### Computed minimum optical phonon frequency, maximum zone-centre phonon frequency without LO shift and volume per atom for a set of crystals that contain magnesium

For 14 crystals that contain magnesium, the minimum optical phonon frequency, maximum zone-centre phonon frequency without LO shift and volume per atom were determined by calculation. The method was revPBE and the code was SIESTA.

```
crystal               min. optical phonon at Γ (cm⁻¹)  max. phonon at Γ, no LO shift (cm⁻¹)  volume per atom (Å³)
MgSnAs2 (P3m1)                                   55.2                                313.39                  30.0
MgCdSeS (Pmm2)                                   67.2                                315.69                  27.5
Mg2Sn (antifluorite)                            195.7                                237.11                  27.0
MgSnP2 (P3m1)                                    75.2                                377.18                  26.7
Mg2SeS (Pmn2_1)                                  70.0                                332.80                  26.2
LuMg3 (Cu3Au type)                              147.5                                217.26                  25.0
LaMgAlAu (F-43m)                                 76.4                                223.87                  23.7
MgZnS2 (P3m1)                                    84.0                                347.01                  22.8
Mg4N (Pm-3m)                                    214.2                                406.13                  17.9
MgPd3 (Cu3Au type)                              121.4                                257.92                  16.0
MgSnN2 (P3m1)                                   130.3                                626.66                  15.1
MgZnF4 (Cmmm)                                    66.7                                478.55                  12.4
MgF2 (P4_2/mnm)                                  84.7                                484.35                  12.0
MgTiAl2O6 (R-3)                                 135.4                                730.34                  10.4
```

On the whole, the data show an inverse tendency, with a lower maximum zone-centre phonon frequency without LO shift mostly found alongside a larger volume per atom. One exception is MgSnP2 relative to MgPd3. The volume per atom is 26.7 Å³ for MgSnP2 and 16.0 Å³ for MgPd3, but the maximum zone-centre phonon frequency without LO shift of MgSnP2, 377.18 cm⁻¹, is higher than the 257.92 cm⁻¹ of MgPd3. The tendency is broken too by MgSnAs2 relative to LuMg3: despite the larger volume per atom of MgSnAs2 (30.0 Å³, against 25.0 Å³ for LuMg3), the maximum zone-centre phonon frequency without LO shift of MgSnAs2 (313.39 cm⁻¹) is higher than that of LuMg3 (217.26 cm⁻¹). Along the series MgSnN2 15.1 Å³, MgSnP2 26.7 Å³, MgSnAs2 30.0 Å³, in which a single element is replaced by the one below it in its group, the volume per atom increases at every step. Among the 3 crystals that contain sulfur, the mean volume per atom is 25.5 Å³. The remaining crystals have a mean of 19.7 Å³. MgSnAs2 shows the largest volume per atom of the set (30.0 Å³). At the other end lies MgTiAl2O6, with 10.4 Å³. The synthesisability of all these crystals cannot be assessed from such calculations, and certain of them are known only as hypothetical structures.